# Computed mean nearest-neighbour distance, band gap and density for a set of crystals that contain barium

Using the unnamed code with PBE, I calculated the mean nearest-neighbour distance, band gap and density of 7 crystals that contain barium, and these are the values. The mean atomic mass is not a calculated result but follows from the formula.

| crystal | mean nearest-neighbour distance (Å) | mean atomic mass (u) | band gap (eV) | density (g/cm³) |
|---|---|---|---|---|
| Ba2BiSbO6 (R-3) | 2.2052 | 70.1 | 1.81 | 7.205 |
| Ba3Ru2SnO9 (Cmmm) | 2.1964 | 58.5 | 0.00 | 7.101 |
| Ba4ZrHfTi2O12 (Amm2) | 2.1490 | 55.3 | 2.42 | 6.472 |
| Ba4MgZr5O15 (Cmmm) | 2.2359 | 50.8 | 2.79 | 5.687 |
| BaSrZr2O6 (Pm) | 2.2252 | 50.3 | 3.28 | 5.633 |
| BaSrO4 (Pmmn) | 1.8867 | 48.2 | 2.53 | 5.099 |
| BaZrS3 (P6_3/mmc) | 2.7421 | 64.9 | 0.00 | 4.171 |

Crystals with a larger band gap mostly have a lower mean atomic mass. An exception to this tendency: Ba2BiSbO6 has a band gap of 1.81 eV, above the 0.00 eV of Ba3Ru2SnO9, but its mean atomic mass (70.1 u) is higher than that of Ba3Ru2SnO9 (58.5 u).

With PBE, calculated band gaps usually come out smaller than measured values. With PBE, volumes tend to come out slightly too large, which makes the densities slightly too low. These calculations do not show whether all of these crystals can be made, and some of them exist only on paper.